For 8 crystals that contain cobalt we ran AM05 calculations in Quantum ESPRESSO. The table shows the resulting densities of states near the Fermi level. Before running these calculations, we relaxed all structures with PBE. The mean atomic mass column is not computed by the method. It is fixed by the formula of each crystal.

| crystal | DOS within 0.2 eV of the Fermi level (states/eV per atom) | mean atomic mass (u) |
|---|---|---|
| TiAl4Co (R-3m) | 0.789 | 35.79 |
| LuCoNiO4 (R3m) | 0.620 | 50.94 |
| CoPdSi2 (P2_1/m) | 0.324 | 55.38 |
| Fe3Co (Cu3Au type) | 1.256 | 56.62 |
| TaAl4Co (R-3m) | 0.645 | 57.97 |
| CoNiPt2Si4 (Pm) | 0.286 | 77.52 |
| CoPtSiGe (P2_1) | 0.529 | 88.68 |
| Fe2CoNi2Pt3 (Pmm2) | 0.720 | 109.16 |

Among these crystals, Fe3Co has the highest density of states near the Fermi level (1.256 states/eV per atom) and CoNiPt2Si4 the lowest (0.286 states/eV per atom). In this table there is no clear relation between mean atomic mass and density of states near the Fermi level. The 3 crystals that contain silicon have a mean density of states near the Fermi level of 0.380 states/eV per atom. For the others the mean is 0.806 states/eV per atom. Some of these crystals exist only on paper, and calculations of this kind do not show whether they can be made.